Calculated defect formation energy and maximum atomic spin moment of point defects in crystals that contain oxygen

Here 10 point defects in crystals that contain oxygen are set out with their defect formation energy and maximum atomic spin moment. None of these figures is measured: each was computed with PBE+D3(BJ) in Quantum ESPRESSO 7.5.

```
crystal,crystal structure,defect,defect formation energy (eV),max. spin moment of an atom (μB)
AlHO2,Cmc2_1,"H vacancy, +0.8% biaxial strain in the (010) plane, cell of 31 atoms",3.1,0.45
ZnI2O6,P3,"I vacancy (site 2 of 2), cell of 26 atoms",7.2,0.09
Hg2GeO4,Fddd,"Hg-on-Ge antisite, cell of 28 atoms",6.8,0.19
LiInO2,P4/nmm,"In vacancy, +1.5% biaxial strain in the (001) plane, cell of 31 atoms",7.1,0.86
Mg3H4O5,P-3m1,"H vacancy (site 1 of 2), cell of 47 atoms",2.8,0.57
SbOF,Pnma,"Sb vacancy, cell of 23 atoms",5.5,0.13
Ge2CO2,I-4m2,"Ge vacancy, cell of 24 atoms",8.0,0.59
CdH2O2,P-3m1,"Cd vacancy, −1.6% biaxial strain in the (0001) plane, cell of 44 atoms",4.4,0.07
MgZn2Sn3O6,Pm,"O vacancy (next to 3 Sn and 1 Zn), cell of 23 atoms",3.1,0.00
LaIO,P4/nmm,"La vacancy, cell of 23 atoms",11.6,0.13
```

At one end of the range of maximum atomic spin moments stands the In vacancy in LiInO2, with 0.86 μB. At the other end is the O vacancy in MgZn2Sn3O6, with 0.00 μB. No clear tendency links the maximum atomic spin moments to the defect formation energies of these crystals.

We treat the defects as neutral and quote their energies for exchange of atoms with the pure elements.